### Calculated Young's modulus, bulk modulus, Poisson's ratio and volume per atom of crystals of four elements

The 9 crystals of four elements in the table below are compared by their Young's modulus, bulk modulus, Poisson's ratio and volume per atom, which were computed with UPET 0.3.1 at the PET-OMat-S level.

```
crystal      structure  Young's modulus (GPa)  bulk modulus (GPa)  Poisson's ratio  volume per atom (Å³)
Zn2Cd3TeS4       I-4m2                   51.8                53.3            0.338                  25.4
TiAlCoPt          Pmmm                  177.6               172.7            0.329                  14.0
MgZn2Hg3Te6       P3m1                   38.9                35.5            0.318                  34.1
FeCoPtMo        P4/nmm                  232.5               190.5            0.297                  13.4
NbV2SnO8          Immm                  229.4               179.3            0.287                  11.5
Ta2W3CN4          P3m1                  472.5               347.3            0.273                  10.7
Hf4TeSe2S5          Cm                   63.6                41.9            0.247                  25.1
ScAlIn2N4         Fmmm                  267.6               175.8            0.246                  11.6
YScAl2N4           R3m                  308.7               195.3            0.237                  10.8
```

The Poisson's ratio ranges from 0.237 for YScAl2N4, which has the lowest Poisson's ratio, up to 0.338 for Zn2Cd3TeS4, which has the highest Poisson's ratio. Crystals with a higher Young's modulus tend to have a lower Poisson's ratio, although this is a general tendency and not a strict rule.

Not all crystals fit this pattern, as the case of FeCoPtMo and Hf4TeSe2S5 shows: the Young's modulus of FeCoPtMo is higher (232.5 GPa against 63.6 GPa), while its Poisson's ratio is higher (0.297 against 0.247). The 3 crystals that contain nitrogen have a mean Poisson's ratio of 0.252, compared with 0.303 for the rest.